Calculated band gap and volume per atom of crystals that contain tin

Below are 10 crystals that contain tin with their band gap and volume per atom, each calculated with PBE using CP2K 2026.2.

| crystal | structure | band gap (eV) | volume per atom (Å³) |
|---|---|---|---|
| SiSn7 | P-43m | 0.0 | 34.8 |
| TiReSnTe6 | Cm | 0.0 | 30.4 |
| In3Ag3SnSb | Pm | 0.0 | 25.1 |
| CuAuSn2 | P-3m1 | 0.0 | 21.8 |
| Si5Ge5SnC | Cm | 0.2 | 21.0 |
| CaSnSeO2 | Amm2 | 0.0 | 18.6 |
| GeSn2N4 | Pm | 0.3 | 15.5 |
| HfSnPb2O6 | P4mm | 2.4 | 14.4 |
| BaCaHfSnO6 | I-4 | 3.5 | 14.0 |
| Sr3Ti2SnO9 | Cmmm | 2.3 | 12.9 |

Among the crystals that contain oxygen, 4 in number, the band gap averages 2.0 eV. Among the rest it averages 0.1 eV. Crystals with a larger volume per atom tend to have a smaller band gap, though not in every case. Compared with CaSnSeO2, Si5Ge5SnC has a larger volume per atom (21.0 Å³ against 18.6 Å³) and still a band gap that is larger (0.2 eV against 0.0 eV).

Volumes from PBE tend to come out slightly larger than measured ones, which makes the densities slightly too low.